Calculated minimum direct gap and effective hole mass for 12 crystals that contain germanium are tabulated here. Method: GFN1-xTB, program: tblite 0.8.0. Unlike the other columns, the mean atomic mass needs no calculation: the formula fixes it.

| crystal | structure | minimum direct gap (eV) | hole mass (mₑ) | mean atomic mass (u) |
|---|---|---|---|---|
| Si7Ge8Sn | Cm | 0.6 | 0.18 | 56.02 |
| SiGe | C2/m | 0.7 | 0.16 | 50.36 |
| SiGe | P2_1/m | 0.4 | 0.17 | 50.36 |
| Si3Ge2 | C2/m | 0.5 | 0.20 | 45.90 |
| Si9Ge5 | R3m | 0.7 | 0.22 | 43.99 |
| Si3Ge | P3m1 | 0.7 | 0.32 | 39.22 |
| Si4GePbN8 | Pm | 2.1 | 1.60 | 36.02 |
| Si4GePbN8 | F-43m | 2.0 | 0.54 | 36.02 |
| Si8GeSnC10 | R3m | 2.7 | 1.28 | 26.81 |
| Si4GeC5 | Cm | 2.6 | 0.70 | 24.50 |
| Si5GeC6 | P31m | 2.8 | 1.00 | 23.76 |
| SiGeC14 | Imm2 | 3.1 | 0.81 | 16.80 |

The minimum direct gap spans 0.4 eV (SiGe (P2_1/m)) to 3.1 eV (SiGeC14). In most cases a larger minimum direct gap comes with a lower mean atomic mass. The comparison between Si7Ge8Sn and SiGe (P2_1/m) breaks the pattern. The minimum direct gap is 0.6 eV for Si7Ge8Sn and 0.4 eV for SiGe (P2_1/m), but the mean atomic mass of Si7Ge8Sn, 56.02 u, is higher than the 50.36 u found for SiGe (P2_1/m). The 4 crystals that contain carbon have a mean minimum direct gap of 2.8 eV. The others average 1.0 eV.